### Crystals that contain copper compared by volumes per atom

This table gives calculated values of the volumes per atom for 17 crystals that contain copper, obtained with EAM in LAMMPS. No calculation is involved in the mean atomic mass, which follows from the composition given by the formula.

| crystal | structure | mean atomic mass (u) | volume per atom (Å³) |
|---|---|---|---|
| Al3CuAg | P3m1 | 50.5 | 17.17 |
| Al5Cu4Ag3 | Cmm2 | 59.4 | 15.76 |
| CoCuAgPd | P3m1 | 84.2 | 15.62 |
| AlCuPt | half-Heusler | 95.2 | 15.33 |
| Al6CuPt | P4/mmm | 52.6 | 15.23 |
| CuAg | P4/mmm | 85.7 | 14.63 |
| AlCu | CsCl type | 45.3 | 13.99 |
| Al2Cu | Pmmm | 39.2 | 13.81 |
| Cu3Ag | C2/m | 74.6 | 13.37 |
| NiCu2Ag | P3m1 | 73.4 | 13.33 |
| Al2Cu3Pt3 | R-3m | 103.7 | 13.13 |
| CoCu2Pt3 | P3m1 | 128.5 | 13.09 |
| Cu5Au | P2/m | 85.8 | 12.50 |
| AlCu7 | Fm-3m | 59.0 | 12.39 |
| Ni2Cu3 | R-3m | 61.6 | 11.45 |
| Fe2Ni5Cu | Pmmm | 58.6 | 11.23 |
| Co4Ni5Cu3 | Pmm2 | 60.0 | 11.19 |

Sorted by volume per atom, the crystals show no systematic order in mean atomic mass. Of the crystals in the table, 4 contain nickel. Their mean volume per atom is 11.80 Å³, against 14.31 Å³ for the remaining crystals. Of the crystals listed, Al3CuAg has the largest volume per atom, 17.17 Å³, and Co4Ni5Cu3 has the smallest, 11.19 Å³.